Data set on crystals that contain cadmium: minimum optical phonon frequency, maximum zone-centre phonon frequency without LO shift and density

Listed below are 19 crystals that contain cadmium and their minimum optical phonon frequency, maximum zone-centre phonon frequency without LO shift and density, each computed in MACE with MACE-MPA-0.

```
crystal             min. optical phonon at Γ (cm⁻¹)  max. phonon at Γ, no LO shift (cm⁻¹)  density (g/cm³)
ZnCdW2O8 (P2)                                 77.94                                 843.9            7.460
Al2CdSnO6 (P-6m2)                           -271.97                                 705.5            4.954
BeCd2O3 (Imm2)                                69.41                                 701.5            6.085
ScAl3Cd2O8 (R-3m)                            121.20                                 696.3            4.989
Ga2CdSnO6 (P-6m2)                           -203.97                                 642.3            5.819
Li4MgCdO4 (C2/m)                              74.16                                 568.4            3.322
Zn2Cd3GeO6 (P3m1)                            -29.62                                 562.8            5.923
MgCd2CoO4 (P3m1)                              37.00                                 552.0            5.337
MgMnCdO3 (P3m1)                               33.12                                 535.0            4.587
Mg3Zn2Cd3O8 (Pmm2)                          -119.05                                 530.5            6.132
Zn2CdSnO4 (P4mm)                            -130.34                                 528.4            5.480
CdSi2 (R-3m)                                  73.17                                 368.4            4.529
GaInCdS4 (P222)                               53.69                                 308.4            3.984
CdHg4TeS4 (R3m)                               17.69                                 254.4            6.741
Ga2Cd3Pt3 (Pmm2)                              42.36                                 251.8           11.947
Cd6TeSe3S2 (P3m1)                             20.22                                 250.5            5.099
CdHgTeS (P-4m2)                               18.83                                 233.5            6.218
ZnCd2NiSe4 (Pm)                               23.83                                 200.6            5.404
ZnCd2HgSe4 (Pm)                               23.30                                 184.6            5.840
```

The densities range from 3.322 g/cm³ for Li4MgCdO4 to 11.947 g/cm³ for Ga2Cd3Pt3. No tendency linking the density to the minimum optical phonon frequency could be identified from these data. For the subset of 3 crystals that contain gallium, the average density amounts to 7.250 g/cm³, whereas the other crystals average 5.506 g/cm³. Ga2CdSnO6 and ZnCd2HgSe4 have nearly the same density (5.819 g/cm³ and 5.840 g/cm³) but clearly different minimum optical phonon frequencies (-203.97 cm⁻¹ and 23.30 cm⁻¹). The phonon frequencies are tabulated with imaginary values given as negative numbers. Any negative value therefore means that the structure is not stable in this form. Whether each of these crystals can be synthesised is not established by such calculations. Some are known only as hypothetical structures.